This table contains calculated values of the surface energy and work function for 12 films with (11-20) faces. The calculations were made with PBEsol in Quantum ESPRESSO.

| crystal | crystal structure | film | surface energy (J/m²) | work function (eV) |
|---|---|---|---|---|
| MoP(11-20) | WC type | 6.4 Å | 2.7 | 4.614 |
| CoNiO2(11-20) | R-3m | 5.6 Å | 1.5 | 4.577 |
| FePd(11-20) | R-3m | 8.0 Å | 2.0 | 4.566 |
| Ag3Au(11-20) | R-3m | 5.7 Å | 1.2 | 4.463 |
| TaAs(11-20) | WC type | 8.4 Å | 2.2 | 4.364 |
| Bi4Te2Se(11-20) | R-3m | 6.6 Å | 0.5 | 4.323 |
| TaNbN2(11-20) | P-6m2 | 7.4 Å | 2.9 | 4.107 |
| ZrAs(11-20) | P6_3/mmc | 9.5 Å | 1.6 | 3.975 |
| Mg4InSb(11-20) | R-3m | 7.1 Å | 0.6 | 3.881 |
| ZrHfN2(11-20) | P-6m2 | 9.4 Å | 2.8 | 3.880 |
| TiWN(11-20) | P3m1 | 6.0 Å | 3.0 | 3.651 |
| CaMgSi(11-20) | P-6m2 | 4.6 Å | 0.8 | 3.285 |

The surface energy and the work function do not appear to be related in any clear way here. A work function of 4.614 eV is calculated for MoP(11-20), the largest value in the table. The smallest, 3.285 eV, belongs to CaMgSi(11-20).